Table of density, lattice parameter c and formation energy for crystals of space group C2 that contain germanium

Below are the density, lattice parameter c and formation energy of 11 crystals of space group C2 that contain germanium. None of these numbers are measured. They come from LDA calculations done in Quantum ESPRESSO 7.5.

```
crystal,density (g/cm³),c (Å),formation energy (eV/atom)
W2MoSiGe5,11.0,6.679,-0.0824
W2MoSi3Ge3,10.2,6.638,-0.2039
W2MoSi5Ge,9.4,6.585,-0.3556
Hf3Ge3N8,8.5,6.615,-1.0341
Hf2SiGe3N8,7.7,5.937,-0.9786
HfTiSi3Ge,7.1,4.983,-0.5752
HfSi2Ge3N8,6.2,6.549,-0.8845
Si3Ge3N8,4.8,6.534,-0.8697
SiGeSe2S2,3.9,5.424,-0.4296
Si3GeO8,2.9,6.823,-2.8194
Si11Ge,2.7,7.653,0.0024
```

Comparing the density with the formation energy across the table, no obvious trend shows up. One thing to be aware of is that LDA tends to underestimate volumes slightly, and so to overestimate densities slightly.